Here are 9 crystals that contain phosphorus. For each I give the volume per atom and density as I calculated them at the rev-vdW-DF2 level with VASP.

<table>
<tr><th>crystal</th><th>structure</th><th>volume per atom (Å³)</th><th>density (g/cm³)</th></tr>
<tr><td>AlB5P6</td><td>Amm2</td><td>17.04</td><td>2.17</td></tr>
<tr><td>CdPbPCl</td><td>P3m1</td><td>25.36</td><td>6.32</td></tr>
<tr><td>AlP2N3</td><td>C2/m</td><td>12.24</td><td>2.96</td></tr>
<tr><td>AsP</td><td>Cmc2_1</td><td>20.97</td><td>4.19</td></tr>
<tr><td>MnPO3</td><td>P4mm</td><td>11.61</td><td>3.83</td></tr>
<tr><td>AgBiP2Se6</td><td>R-3</td><td>25.52</td><td>5.55</td></tr>
<tr><td>Ga2PBr</td><td>R3m</td><td>26.59</td><td>3.91</td></tr>
<tr><td>GePBr</td><td>P6_3mc</td><td>23.26</td><td>4.37</td></tr>
<tr><td>Al4B2P3N3</td><td>P3m1</td><td>12.40</td><td>2.95</td></tr>
</table>

The spread in volume per atom is set by Ga2PBr, at 26.59 Å³, and MnPO3, at 11.61 Å³. There is a loose tendency for crystals with a higher density to have a larger volume per atom too. An exception I noticed is MnPO3: its density of 3.83 g/cm³ is above the 2.17 g/cm³ of AlB5P6, but its volume per atom, 11.61 Å³, is smaller than the 17.04 Å³ I get for AlB5P6. CdPbPCl is another exception: its density is higher than that of Ga2PBr (6.32 g/cm³ against 3.91 g/cm³), yet its volume per atom is smaller (25.36 Å³ against 26.59 Å³). The density follows from the mean atomic mass over the volume per atom, times 1.6605 to go from u per Å³ to g/cm³. If I take only the 3 crystals that contain aluminium, the volume per atom averages 13.89 Å³. The others average 22.22 Å³.